Effective electron mass, effective hole mass and band gap of crystals that contain sulfur

For each of 10 crystals that contain sulfur, the table shows the effective electron mass, effective hole mass and band gap. These figures were computed with GLLB-SC, using GPAW. The structures come from an earlier relaxation with rev-vdW-DF2.

| crystal | structure | electron mass (mₑ) | hole mass (mₑ) | band gap (eV) |
|---|---|---|---|---|
| Mo4Te5S3 | Pm | 0.6 | 1.7 | 0.9 |
| Mo4Te4SeS3 | Pm | 0.6 | 1.7 | 0.8 |
| Mo4Se5S3 | Pm | 0.6 | 1.0 | 1.3 |
| Ge2BiSb3S8 | Cm | 0.4 | 0.8 | 0.4 |
| Ge4TeSeS2 | Pc | 0.3 | 0.3 | 1.0 |
| GeBi2Sb2S7 | P-3m1 | 0.3 | 0.4 | 1.0 |
| Ge4Se3S | Cc | 0.3 | 0.8 | 1.4 |
| Ge8Se7S | Pm | 0.3 | 0.5 | 1.3 |
| Ge8Te2Se5S | Pm | 0.2 | 0.5 | 1.1 |
| Sn2SeS | P2_1/m | 0.2 | 0.3 | 1.1 |

Crystals with a larger effective hole mass tend to have a larger effective electron mass as well. Not every crystal fits. Ge8Te2Se5S has the larger effective hole mass (0.5 mₑ, against 0.3 mₑ for Ge4TeSeS2) but the smaller effective electron mass (0.2 mₑ, against 0.3 mₑ). Crystals that contain molybdenum, 3 in all, average 1.5 mₑ in effective hole mass, against 0.5 mₑ for the rest.